Using ABINIT at the PBEsol level, the electron affinity, ionisation energy and band gap were obtained for 11 films with (001) faces. They are listed below.

```
crystal       crystal structure                     film  electron affinity (eV)  ionisation energy (eV)  band gap (eV)
ScInN2(001)            I4_1/amd                    6.8 Å                    3.74                    3.91           0.17
BaTiS4(001)                C2/c                   11.1 Å                    4.01                    5.20           1.19
Si(001)                 diamond          4.1 Å, H-capped                    3.51                    5.58           2.07
Ca2MgO3(001)                  –  14 Å, Mg at the surface                    2.69                    5.57           2.88
SiGeO4(001)                P2_1                    7.0 Å                    5.11                    8.09           2.98
CaO(001)                      –  14 Å, Ca at the surface                    1.05                    4.12           3.08
HfO2(001)                     –   10 Å, O at the surface                    2.41                    5.92           3.52
LiAlO2(001)            P4_12_12                    9.4 Å                    2.56                    6.35           3.80
CsI(001)                      –   8 Å, Cs at the surface                    1.48                    5.48           4.01
CsSrBr3(001)               Pnma                    8.1 Å                    2.21                    6.38           4.17
LiF(001)              rock salt                   22.0 Å                    0.72                    7.69           6.97
```

The largest electron affinity belongs to SiGeO4(001) (5.11 eV) and the smallest to LiF(001) (0.72 eV). Crystals with a larger band gap mostly have a smaller electron affinity. SiGeO4(001) and ScInN2(001) go against this: SiGeO4(001) has the larger band gap (2.98 eV against 0.17 eV), yet its electron affinity is larger (5.11 eV against 3.74 eV).